# Debye temperature, Poisson's ratio and mean nearest-neighbour distance of crystals of four elements

This table gives calculated Debye temperature, Poisson's ratio and mean nearest-neighbour distance for 13 crystals of four elements. The method is SevenNet-l3i5, and the calculations were done in SevenNet 0.13.0.

```
crystal      structure  elastic Debye temperature (K)  Poisson's ratio  mean nearest-neighbour distance (Å)
La2HgSnO6          R-3                          206.0             0.41                                 2.19
AlFe3Ni3Sb        Amm2                          344.5             0.37                                 2.50
V2NiPt5Si8          Pm                          318.5             0.37                                 2.41
Mg2ZnCd3Te6       P31m                          162.5             0.35                                 2.78
Bi8TeSe3O8        C2/m                          207.3             0.35                                 2.53
TiSi2SnO8        I-4m2                          640.2             0.33                                 1.71
Mg2ZrTiO6       P4/mmm                          611.8             0.32                                 2.12
La4SeS3O4           Cm                          304.6             0.32                                 2.33
BaSrZnP2        Cmc2_1                          235.2             0.31                                 2.75
Sc2AlGa3N6        C2/m                          620.5             0.30                                 2.10
Na3Sc3Ga2N6        P-6                          474.1             0.27                                 2.03
TiGe4SnO12          C2                          437.5             0.27                                 1.78
Ba3ZrHf2O9      P4/mmm                          479.2             0.25                                 2.28
```

There is a broad trend in the table. A higher Debye temperature tends to go with a smaller mean nearest-neighbour distance, though not in every case. Compare AlFe3Ni3Sb with La2HgSnO6. With 344.5 K against 206.0 K, AlFe3Ni3Sb has the higher Debye temperature. Its mean nearest-neighbour distance, however, is larger, at 2.50 Å against 2.19 Å. The mean nearest-neighbour distance ranges from 1.71 Å for TiSi2SnO8 to 2.78 Å for Mg2ZnCd3Te6.